## Computed mean nearest-neighbour distance and surface energy for a set of films that contain nickel

The table below lists the mean nearest-neighbour distance and surface energy of 9 films that contain nickel. All values were calculated with SevenNet-0 in SevenNet 0.13.0.

| crystal | crystal structure | film | mean nearest-neighbour distance (Å) | surface energy (J/m²) |
|---|---|---|---|---|
| Mn2ZnNi(110) | P4/mmm | 6.1 Å | 2.49 | 1.4 |
| Ga3Ni2(0001) | P-3m1 | 9.8 Å | 2.46 | 1.1 |
| MnNiAs(110) | half-Heusler | 6.0 Å | 2.39 | 1.2 |
| ZnNi(110) | P4/mmm | 5.7 Å | 2.49 | 1.4 |
| CoNiSi2(110) | Pmm2 | 6.5 Å | 2.30 | 1.0 |
| NiSnSb2(11-20) | R3m | 4.2 Å | 2.47 | 0.4 |
| CoNi(110) | P4/mmm | 10.3 Å | 2.44 | 2.0 |
| MnCo2Ni(110) | Pmm2 | 6.1 Å | 2.43 | 1.4 |
| Ni2SiGe(010) | P2_1/m | 5.1 Å | 2.29 | 1.3 |

The two ends of the surface energy column are CoNi(110), whose value of 2.0 J/m² is the highest, and NiSnSb2(11-20), whose value of 0.4 J/m² is the lowest. In this table, the surface energy and the mean nearest-neighbour distance show no clear relation to each other.